Table of densities of states near the Fermi level, crystals that contain nickel

We calculated densities of states near the Fermi level for 12 crystals that contain nickel. The runs used MS2 in GPAW 26.7.0. Results are in the table. All geometries come from a prior relaxation with r2SCAN. Unlike the other columns, mean atomic mass is not a calculated value. It is set by the formula.

```
crystal     structure  DOS within 0.2 eV of the Fermi level (states/eV per atom)  mean atomic mass (u)
NiB              Cmcm                                                       0.27                    35
TiNiSiGe       Pmn2_1                                                       0.29                    52
LaNi3B2        P6/mmm                                                       0.71                    56
TiVNiGe        Pmn2_1                                                       0.91                    58
Ni3IrSi4           Pm                                                       0.26                    60
Ni3PtSi4           Pm                                                       0.26                    60
Al4CoNiPt2         Pm                                                       0.29                    77
InNi2        P6_3/mmc                                                       0.68                    77
CoNiPt2Si4         Pm                                                       0.29                    78
TiNiGePb       Pmn2_1                                                       0.39                    97
NiAg2Sn        P4/nmm                                                       0.42                    98
CoNiPt2Ge4         Pm                                                       0.37                   100
```

No clear link between the density of states near the Fermi level and the mean atomic mass appears in these results.